Sheets that contain niobium: work function and density of states near the Fermi level

I ran LDA calculations in VASP for 9 sheets that contain niobium. The table gives the resulting work function and density of states near the Fermi level for each of them. All calculations start from structures relaxed with another method, PBE+D3(BJ).

```
crystal,form,work function (eV),DOS within 0.2 eV of the Fermi level (states/eV per atom)
HfNbS4,single layer,5.611,0.4
NbWSe3S,single layer,5.745,0.7
NbSbS4,3 layers,5.816,0.2
NbSe2,4 layers,5.829,0.9
YNbSe4,3 layers,5.924,0.2
NbSnS4,2 layers,5.949,0.4
NbWMoS6,2 layers,6.113,0.4
NbS2,"turned 180°, S over a hollow",6.349,0.8
TaNbO4,2 layers,7.300,0.5
```

Work function does not follow density of states near the Fermi level here in any way I can make out. The largest work function in the table belongs to TaNbO4 (7.300 eV), the smallest to HfNbS4 (5.611 eV).